Using MACE at the MACE-MPA-0 level, we obtain the volume per atom, Young's modulus, elastic constant C13 and density of 8 crystals of space group P6_3mc, listed in the table.

| crystal | volume per atom (Å³) | Young's modulus (GPa) | C13 (GPa) | density (g/cm³) |
|---|---|---|---|---|
| Be2HgS3 | 17.94 | 86.46 | 41.84 | 4.9 |
| MoSiC2 | 11.64 | 226.35 | 113.63 | 5.3 |
| Zn2CuO3 | 12.22 | 78.89 | 95.32 | 5.5 |
| MgHgTe2 | 35.85 | 35.34 | 20.63 | 5.6 |
| Zn2CdO3 | 13.83 | 81.64 | 85.59 | 5.8 |
| SnC | 16.15 | 129.06 | 77.14 | 6.7 |
| TaCrAlC | 12.97 | 291.32 | 119.72 | 8.7 |
| NbAlWC | 13.81 | 247.45 | 121.88 | 9.5 |

The elastic constant C13 spans from 20.63 GPa for MgHgTe2 to 121.88 GPa for NbAlWC. Sorting by elastic constant C13, we find that the volume per atom mostly falls as the elastic constant C13 rises. NbAlWC departs from this tendency. Its elastic constant C13 is higher than that of MoSiC2 (121.88 GPa against 113.63 GPa), but its volume per atom is larger (13.81 Å³ against 11.64 Å³).